Crystals of space group Cm that contain oxygen: band gaps

For 9 crystals of space group Cm that contain oxygen I computed the band gaps with revPBE in SIESTA, and the results are collected in the table below. The geometries used here come from an earlier relaxation with PBEsol. The mean atomic mass column comes straight from the chemical formula rather than from the calculations.

| crystal | band gap (eV) | mean atomic mass (u) |
|---|---|---|
| Sc2SiGeO7 | 4.492 | 27.5 |
| Y3AlO6 | 3.976 | 39.0 |
| Al2SiGeO7 | 3.691 | 24.2 |
| Ga2SiGeO7 | 3.146 | 32.0 |
| Al2GaInO6 | 2.757 | 33.5 |
| La3Al3N2O6 | 2.607 | 44.4 |
| In2SiGeO7 | 2.559 | 40.2 |
| HfSn3O8 | 1.956 | 55.2 |
| HfNb3O8 | 0.000 | 48.8 |

Looking at the band gap, the extremes are Sc2SiGeO7 at 4.492 eV and HfNb3O8 at 0.000 eV. As a rough rule in this table, the mean atomic mass is lower for crystals whose band gap is larger, although not every pair follows it.

One pair that goes against the trend is Y3AlO6 and Ga2SiGeO7. The band gap is 3.976 eV for Y3AlO6 and 3.146 eV for Ga2SiGeO7, while the mean atomic mass is 39.0 u and 32.0 u, so the mean atomic mass of Y3AlO6 is higher despite its larger band gap. For Al2SiGeO7 3.691 eV, Ga2SiGeO7 3.146 eV, In2SiGeO7 2.559 eV the band gap goes down with each step down the group. Splitting the table, the 4 crystals that contain germanium come to a mean band gap of 3.472 eV, and the others to 2.259 eV.

As is usual for revPBE, the calculated band gaps are likely smaller than the measured ones.